**Point defects in crystals that contain antimony: change in volume per atom, distance to the site's neighbours and maximum atomic spin moment**

This table holds calculated change in volume per atom, distance to the site's neighbours and maximum atomic spin moment for 6 point defects in crystals that contain antimony. The calculations used r2SCAN+rVV10 as implemented in the unnamed plane-wave code.

| crystal | crystal structure | defect | change in volume (%) | mean distance to neighbours (Å) | max. spin moment of an atom (μB) |
|---|---|---|---|---|---|
| SrCaSb | I4/mmm | Pb-doped, cell of 30 atoms | 0.1 | 3.3897 | 0.03 |
| K2Al2Sb2O7 | P-3m1 | Si-doped, cell of 26 atoms | -1.3 | 1.6487 | 0.09 |
| PbSb2O6 | P-31m | W-doped, cell of 54 atoms | -0.2 | 1.9660 | 0.38 |
| Sb2Te3 | R-3m | Re-doped, cell of 35 atoms | -1.8 | 2.7386 | 1.22 |
| Sb2S3 | Pnma | V-doped, cell of 40 atoms | -2.5 | 2.4725 | 1.86 |
| Ge2Sb2Te5 | P-3m1 | Cr-doped, cell of 36 atoms | -1.5 | 2.8576 | 3.63 |

Range of the distance to the site's neighbours: from 1.6487 Å for Si-doped K2Al2Sb2O7 to 3.3897 Å for Pb-doped SrCaSb. Sorting by the distance to the site's neighbours gives no recognizable order in the change in volume per atom.